**Point defects in crystals that contain silicon: density of states near the Fermi level and substitution energy**

This entry collects density of states near the Fermi level and substitution energy for 11 point defects in crystals that contain silicon. None of the values is measured: I calculated all of them in GPAW with r2SCAN.

\begin{tabular}{lrrrr}
\hline
crystal & crystal structure & defect & DOS within 0.4 eV of the Fermi level (states/eV per atom) & substitution energy (eV) \\
\hline
CoSi2 & fluorite & Cr-doped, cell of 24 atoms & 0.347 & 2.25 \\
TiTaSi4 & Amm2 & W-doped, cell of 30 atoms & 0.385 & 2.12 \\
CaSi2 & R-3m & Na-doped, cell of 24 atoms & 0.120 & 1.18 \\
Ti4Si3Ge & Fmmm & Sb-doped, cell of 32 atoms & 0.581 & 0.86 \\
Si5Ge2Sn & P3m1 & Sb-doped, cell of 32 atoms & 0.154 & 0.83 \\
NiSi2 & fluorite & In-doped, cell of 24 atoms & 0.243 & 0.82 \\
Si4GeC & P3m1 & Sb-doped, cell of 24 atoms & 0.114 & 0.67 \\
SrSi2 & I4\_1/amd & Ba-doped, cell of 30 atoms & 0.291 & 0.20 \\
SrAuSi3 & I4mm & Al-doped, cell of 25 atoms & 0.263 & -0.13 \\
Ti7Nb3Si6 & P-62m & Hf-doped, cell of 32 atoms & 0.736 & -0.16 \\
Si3C & P-4m2 & P-doped, cell of 32 atoms & 0.087 & -1.09 \\
\hline
\end{tabular}

I find the highest substitution energy for Cr-doped CoSi2 and the lowest for P-doped Si3C, at 2.25 eV and −1.09 eV respectively. In this table the substitution energy and the density of states near the Fermi level show no clear relation.

The defects are neutral, and their energies are for atoms exchanged with the pure elements.